For 9 crystals of the WC type, density of states near the Fermi level and Fermi velocity were calculated with PBE in GPAW 26.7.0. The table sums up what came out. All structures used here come from an earlier relaxation with PBEsol. Keep in mind that the mean atomic mass is taken from the formula rather than calculated.

```
crystal  DOS within 0.2 eV of the Fermi level (states/eV per atom)  mean atomic mass (u)  mean Fermi velocity (×10⁵ m/s)
WN                                                           0.478                    99                            7.47
MoC                                                          0.212                    54                            5.62
IrRu                                                         0.872                   147                            5.60
NbCu                                                         0.788                    78                            5.11
RhMo                                                         0.937                    99                            4.89
NbNi                                                         0.835                    76                            4.03
ZrHf                                                         0.892                   135                            3.32
TiAl                                                         1.208                    37                            3.01
TiCu                                                         1.067                    56                            2.94
```

The Fermi velocity is highest for WN, at 7.47 ×10⁵ m/s, and lowest for TiCu, at 2.94 ×10⁵ m/s. Sorting by Fermi velocity mostly sorts by density of states near the Fermi level in reverse: crystals with a higher Fermi velocity generally show a lower density of states near the Fermi level.

WN goes against this: its Fermi velocity is higher than that of MoC (7.47 ×10⁵ m/s against 5.62 ×10⁵ m/s), yet its density of states near the Fermi level is higher (0.478 states/eV per atom against 0.212 states/eV per atom). The Fermi velocity hardly differs between MoC (5.62 ×10⁵ m/s) and IrRu (5.60 ×10⁵ m/s), while the density of states near the Fermi level clearly does (0.212 states/eV per atom and 0.872 states/eV per atom).